The table below lists transverse speed of sound, band gap and density of states near the Fermi level for 10 crystals that contain lithium. All values were calculated with vdW-DF-cx in SIESTA 5.4.2.

| crystal | structure | transverse speed of sound (km/s) | band gap (eV) | DOS within 0.2 eV of the Fermi level (states/eV per atom) |
|---|---|---|---|---|
| LiMgSb | half-Heusler | 2.100 | 0.000 | 0.198 |
| LiIn2Pt | Heusler | 1.718 | 0.000 | 0.239 |
| LiMgPdSn | F-43m | 2.490 | 0.000 | 0.270 |
| LiMgPtSn | F-43m | 2.245 | 0.000 | 0.273 |
| LiIn2Ir | Heusler | 1.948 | 0.000 | 0.376 |
| LiIn2Rh | Heusler | 2.150 | 0.000 | 0.378 |
| LiYAgP2 | Pmmm | 2.446 | 0.000 | 0.451 |
| Li2InNi | F-43m | 2.366 | 0.000 | 0.480 |
| LiMgAl | half-Heusler | 1.978 | 0.000 | 0.501 |
| LiLuCu2 | Heusler | 1.299 | 0.000 | 0.673 |

Knowing the density of states near the Fermi level of a crystal here tells you little about its transverse speed of sound.

Whether every crystal here can be made is a separate question. These calculations do not answer it, and some of the crystals exist only on paper.